## Results for crystals of two elements: minimum direct gaps

Calculated minimum direct gaps for 13 crystals of two elements are tabulated here. Method: MS2, program: VASP 6.6.1. Relaxation was done separately, with r2SCAN, ahead of these calculations. Mean atomic mass comes from the formula alone, not from the calculations.

| crystal | structure | minimum direct gap (eV) | mean atomic mass (u) |
|---|---|---|---|
| CdSe | wurtzite | 1.0 | 96 |
| In4Br7 | R-3m | 2.6 | 93 |
| Hf3N4 | I-43d | 1.1 | 84 |
| Ga4Br7 | R-3m | 2.4 | 76 |
| NaSb | P2_1/c | 0.8 | 72 |
| ZnSe | P6_3mc | 1.7 | 72 |
| Ta2O5 | Cmmm | 3.0 | 63 |
| SiGe3 | P2_1/m | 0.4 | 61 |
| Al4Br7 | R-3m | 2.9 | 61 |
| In2O3 | R-3c | 1.4 | 56 |
| SiGe | P-3m1 | 0.6 | 50 |
| SnO2 | P3_221 | 2.0 | 50 |
| Y2O3 | P-3m1 | 4.8 | 45 |

- The minimum direct gap and the mean atomic mass show no clear relation in this table.
- Of all entries, Y2O3 has the largest minimum direct gap at 4.8 eV, while SiGe3 has the smallest at 0.4 eV.
- The mean minimum direct gap is 2.8 eV among the 4 crystals that contain oxygen and 1.5 eV among the rest.